Results for crystals of three elements, elastic constant C12, transverse speed of sound and longitudinal speed of sound

For 11 crystals of three elements, elastic constant C12, transverse speed of sound and longitudinal speed of sound were computed with PBEsol, using VASP, and are collected below.

| crystal | structure | C12 (GPa) | transverse speed of sound (km/s) | longitudinal speed of sound (km/s) |
|---|---|---|---|---|
| Ti3AlRu2 | P4/mmm | 105.76 | 3.37 | 6.4 |
| ZnSO4 | F-43m | 74.66 | 1.99 | 6.3 |
| Ge2SnN4 | R3m | 125.06 | 4.27 | 7.4 |
| LaHfN2 | R-3m | 90.01 | 3.53 | 6.0 |
| Ca2AsI | R-3m | 20.14 | 2.32 | 4.0 |
| Y3ScP4 | Pm-3m | 28.07 | 3.84 | 6.4 |
| Zn2GeO4 | I-42d | 102.22 | 2.68 | 5.6 |
| CdAuSn2 | P-3m1 | 58.29 | 1.39 | 3.1 |
| Mg2Pt3O8 | R-3m | 103.43 | 2.28 | 4.9 |
| Na3AsS4 | P-42_1c | 12.53 | 1.76 | 3.7 |
| Ga4InSb5 | I-4 | 30.30 | 2.24 | 3.9 |

Ge2SnN4 has the highest longitudinal speed of sound of the set, 7.4 km/s, while the lowest longitudinal speed of sound is that of CdAuSn2, 3.1 km/s. On the whole, transverse speed of sound and longitudinal speed of sound rise together. Where the transverse speed of sound is higher, the longitudinal speed of sound is mostly higher too. Not every pair follows the tendency. The transverse speed of sound of Ca2AsI is higher than that of ZnSO4 (2.32 km/s versus 1.99 km/s), while its longitudinal speed of sound of 4.0 km/s is lower than the 6.3 km/s of ZnSO4.